Calculations with r2SCAN in the unnamed plane-wave code provide the mean nearest-neighbour distance and density of the 8 crystals of space group P-6m2 compiled below. Unlike the other quantities, the mean atomic mass is obtained from the formula rather than from the calculations.

```
crystal   mean atomic mass (u)  mean nearest-neighbour distance (Å)  density (g/cm³)
GaRu3Ge2                 86.37                                 2.56              8.6
TiMoC2                   41.96                                 2.07              5.9
TaInS2                   89.97                                 2.56              7.1
AlCu2Ag                  65.49                                 2.45              6.8
Mo2BAs                   69.41                                 2.35              8.5
Al3Ag                    47.20                                 2.83              4.8
Au2PdPt                 173.86                                 2.81             17.7
Nb5MoN6                  53.71                                 2.19              8.5
```

Among the entries, the highest density belongs to Au2PdPt, at 17.7 g/cm³, and the lowest to Al3Ag, at 4.8 g/cm³. A higher mean atomic mass generally goes with a higher density in this set. The tendency does not hold for TaInS2 relative to Mo2BAs: with 89.97 u against 69.41 u, TaInS2 has the higher mean atomic mass, but its density of 7.1 g/cm³ is lower than that of Mo2BAs, 8.5 g/cm³. That TaInS2 is less dense than Mo2BAs despite its heavier atoms is explained by the room its atoms occupy: the volume per atom is 20.908 Å³, compared with 13.523 Å³.